Calculated values of the mean nearest-neighbour distance and density are presented for 20 crystals of space group P6_3/mmc. The calculations were carried out with GPAW at the PBE+D3(BJ) level. The mean atomic mass requires no calculation, as it is fixed by the chemical formula.

\begin{tabular}{lrrr}
\hline
crystal & mean nearest-neighbour distance (Å) & mean atomic mass (u) & density (g/cm³) \\
\hline
MgAu3 & 2.86 & 154 & 14.88 \\
BiSe2 & 2.93 & 122 & 7.58 \\
CsCdBr3 & 3.00 & 97 & 4.66 \\
MgSn3 & 3.23 & 95 & 6.35 \\
LiAuGe & 2.66 & 92 & 9.40 \\
MgAg3 & 2.87 & 87 & 8.50 \\
RhSe2 & 2.51 & 87 & 7.39 \\
PtS2 & 2.44 & 86 & 8.18 \\
HfS2 & 2.56 & 81 & 6.27 \\
SiSe2 & 2.55 & 62 & 5.23 \\
SnS2 & 2.62 & 61 & 4.60 \\
WMo3S8 & 2.40 & 61 & 5.82 \\
RuS2 & 2.37 & 55 & 5.35 \\
GaAgO2 & 2.04 & 52 & 7.05 \\
ZrS2 & 2.57 & 52 & 4.01 \\
VSbS4 & 2.51 & 50 & 4.30 \\
Na3Sb & 3.07 & 48 & 2.85 \\
CuO & 1.86 & 40 & 5.26 \\
SiS2 & 2.36 & 31 & 2.92 \\
BP & 1.85 & 21 & 2.27 \\
\hline
\end{tabular}

Of the crystals considered, MgSn3 has the largest mean nearest-neighbour distance, at 3.23 Å, whereas BP has the smallest, at 1.85 Å. On the whole, the data show a positive tendency, with a higher mean atomic mass mostly found alongside a larger mean nearest-neighbour distance. One exception is Na3Sb relative to RhSe2. The mean nearest-neighbour distance is 3.07 Å for Na3Sb and 2.51 Å for RhSe2, but the mean atomic mass of Na3Sb, 48 u, is lower than the 87 u of RhSe2.